Using GPAW, the effective hole mass and band gap were calculated at the WC level for 7 crystals that contain titanium, and the values are summarised in the following table. All calculations were carried out on structures relaxed beforehand with r2SCAN. The mean atomic mass given in the table is derived from the composition alone and is not a result of the calculations.

```
crystal        structure  mean atomic mass (u)  hole mass (mₑ)  band gap (eV)
TiSi2SnO8           P3m1                    29            1.68          3.505
Ti3Ag2P6TeO24         R3                    29            3.51          2.061
Na2Ti3Cl8            R3m                    36            5.08          0.390
TiSiSn2O8           P3m1                    37            3.08          3.048
TiSnS4               I-4                    49            0.89          0.925
HfTiPb2O6           I4mm                    74            0.51          2.219
Cs2TiI3Br3           R3m                   104            0.75          0.910
```

- Crystals with a larger effective hole mass generally have a lower mean atomic mass.
- The comparison of Na2Ti3Cl8 with TiSi2SnO8 runs counter to this trend. Although Na2Ti3Cl8 has the larger effective hole mass of the two (5.08 mₑ against 1.68 mₑ), its mean atomic mass is higher (36 u against 29 u).
- The largest effective hole mass in the table is that of Na2Ti3Cl8 (5.08 mₑ), and the smallest is that of HfTiPb2O6 (0.51 mₑ).

Measured band gaps are usually larger than those calculated with WC.